Calculations with PBEsol, carried out in VASP, give the outward shift of the neighbours and maximum shift of a host atom of the 12 point defects in crystals that contain antimony listed below.

<table>
<tr><th>crystal</th><th>crystal structure</th><th>defect</th><th>mean outward shift of neighbours (Å)</th><th>max. shift of a host atom (Å)</th></tr>
<tr><td>LaPd2Sb2</td><td>P4/nmm</td><td>Sb vacancy (5-fold site), cell of 29 atoms</td><td>−0.6</td><td>1.52</td></tr>
<tr><td>Ga3Sb2As</td><td>I-4m2</td><td>As vacancy, cell of 29 atoms</td><td>−0.4</td><td>0.55</td></tr>
<tr><td>AlGa2SbAs2</td><td>Imm2</td><td>Al vacancy, cell of 29 atoms</td><td>−0.3</td><td>0.53</td></tr>
<tr><td>Al4InSb5</td><td>R3m</td><td>Al vacancy (site 1 of 4), cell of 29 atoms</td><td>−0.3</td><td>0.36</td></tr>
<tr><td>Al5SbAs4</td><td>I-4m2</td><td>As vacancy (site 2 of 2), cell of 29 atoms</td><td>−0.3</td><td>0.34</td></tr>
<tr><td>Ga6SbAs5</td><td>R3</td><td>Ga vacancy (site 3 of 4), cell of 23 atoms</td><td>−0.2</td><td>0.28</td></tr>
<tr><td>Ga2InSbAs2</td><td>P3m1</td><td>Sb vacancy, cell of 23 atoms</td><td>−0.2</td><td>0.37</td></tr>
<tr><td>Al2GaSbP2</td><td>P3m1</td><td>Ga vacancy, cell of 23 atoms</td><td>−0.2</td><td>0.18</td></tr>
<tr><td>AlIn3SbAs3</td><td>R3m</td><td>Al-on-In antisite, cell of 32 atoms</td><td>−0.1</td><td>0.15</td></tr>
<tr><td>Na2Mn2SbAs</td><td>P4mm</td><td>Mn vacancy, cell of 23 atoms</td><td>0.0</td><td>0.17</td></tr>
<tr><td>Al2SbAs</td><td>C222</td><td>Sb-on-As antisite (site 2 of 2), cell of 24 atoms</td><td>0.1</td><td>0.14</td></tr>
<tr><td>In4Sb3P</td><td>P-4m2</td><td>Sb-on-P antisite, cell of 32 atoms</td><td>0.2</td><td>0.19</td></tr>
</table>

On the whole, a larger maximum shift of a host atom goes with a smaller outward shift of the neighbours in this table. An exception to the tendency is found in the Sb-on-P antisite in In4Sb3P and the Al-on-In antisite in AlIn3SbAs3, where the maximum shift of a host atom is larger for the Sb-on-P antisite in In4Sb3P (0.19 Å versus 0.15 Å) while the outward shift of the neighbours of the Sb-on-P antisite in In4Sb3P is larger (0.2 Å versus −0.1 Å). Further, the outward shift of the neighbours of the Sb vacancy in Ga2InSbAs2 (−0.2 Å) is larger than that of the As vacancy in Al5SbAs4 (−0.3 Å), even though the Sb vacancy in Ga2InSbAs2 has the larger maximum shift of a host atom of the two, with 0.37 Å against 0.34 Å. The Sb vacancy in LaPd2Sb2 has the largest maximum shift of a host atom in the table, 1.52 Å, and the Sb-on-As antisite in Al2SbAs the smallest maximum shift of a host atom, 0.14 Å.